Crystals that contain selenium: band gap, bulk modulus and Poisson's ratio

For 8 crystals that contain selenium, the band gap, bulk modulus and Poisson's ratio were calculated at the PBEsol level using the unnamed code. The results are collected in the following table.

```
crystal     structure  band gap (eV)  bulk modulus (GPa)  Poisson's ratio
Sr5TeSe4         I4/m            1.9                42.9            0.237
Zn4CdTe4Se       Imm2            1.0                50.6            0.308
Zn5Cd2Se7         R3m            0.7                59.7            0.328
BaAg2GeSe4       I222            0.0                39.1            0.337
Al3InSe4        Pm-3m            0.0                68.0            0.371
Cu3AsSeS3         R3m            0.0                81.1            0.360
Hg4Se3S            Cm            0.0                52.8            0.377
Sn3TeSe2         C2/c            0.0                52.0            0.258
```

Crystals with a larger band gap tend to have a lower Poisson's ratio. An exception: Zn5Cd2Se7 has a larger band gap than Sn3TeSe2 (0.7 eV and 0.0 eV), but the Poisson's ratio of Zn5Cd2Se7, 0.328, is higher than that of Sn3TeSe2, 0.258.

For the 3 entries that contain tellurium, the Poisson's ratio averages 0.268. For all other entries it averages 0.355. The Poisson's ratio is highest for Hg4Se3S and lowest for Sr5TeSe4, at 0.377 and 0.237 respectively.